# Calculated band gap and formation energy for crystals that contain oxygen

The band gap and formation energy given here for 7 crystals that contain oxygen were obtained by calculation, using LDA as implemented in GPAW. Unlike the other columns, the mean atomic mass was not calculated but taken from the formula of each crystal.

| crystal | structure | mean atomic mass (u) | band gap (eV) | formation energy (eV/atom) |
|---|---|---|---|---|
| TaInPb2O6 | P4/mmm | 81 | 1.3 | -2.0772 |
| SrCaHf2O6 | P4/mmm | 58 | 3.6 | -3.6069 |
| HfTi2N2O | I4mm | 53 | 0.0 | -2.3265 |
| BaVCdO4 | I4mm | 52 | 0.0 | -2.3148 |
| ZrO2 | Pbca | 41 | 3.5 | -3.8817 |
| VRuO4 | Cmmm | 36 | 0.0 | -2.0635 |
| Mg2TaAlO6 | P4/mmm | 35 | 1.8 | -2.8261 |

As a general tendency, the band gap is smaller where the formation energy is higher. Not every pair follows the trend. TaInPb2O6, whose formation energy is higher than that of HfTi2N2O (-2.0772 eV/atom versus -2.3265 eV/atom), has a band gap of 1.3 eV, which is larger than the 0.0 eV found for HfTi2N2O. As a rule, LDA gives band gaps that lie below the measured ones.